## Point defects in crystals that contain zinc: gap between filled and empty levels and maximum atomic spin moment

We calculated the gap between filled and empty levels and maximum atomic spin moment of 6 point defects in crystals that contain zinc. The method was PBE+U, and the program was SIESTA. The atomic positions and cell shapes were taken from a prior PBEsol relaxation.

```
crystal   crystal structure                               defect  gap between filled and empty levels (eV)  max. spin moment of an atom (μB)
ZnWO4                 F-43m                                25% V                                      0.00                             0.263
TiZnO3                  R3c                               25% Al                                      0.26                             0.629
Zn3CdO4                  Pm           Cu-doped, cell of 32 atoms                                      0.44                             0.726
Mg2Zn3O5                R3m                             11.1% Mn                                      0.75                             4.601
Mn2ZnO4            I4_1/amd  Mn-on-Zn antisite, cell of 28 atoms                                      0.96                             4.605
MgZnCdO3               P3m1           Cu-doped, cell of 24 atoms                                      1.02                             0.669
```

The gap between filled and empty levels of Cu-doped MgZnCdO3 is the largest in this set, at 1.02 eV. At the other end, ZnWO4 with 25% V has a gap between filled and empty levels of 0.00 eV. The maximum atomic spin moment generally increases with the gap between filled and empty levels. This holds for most, though not necessarily all, of the crystals. An example against the trend is Cu-doped MgZnCdO3. Its gap between filled and empty levels of 1.02 eV exceeds the 0.75 eV of Mg2Zn3O5 with 11.1% Mn. Its maximum atomic spin moment of 0.669 μB is nonetheless smaller than that of Mg2Zn3O5 with 11.1% Mn, which is 4.601 μB.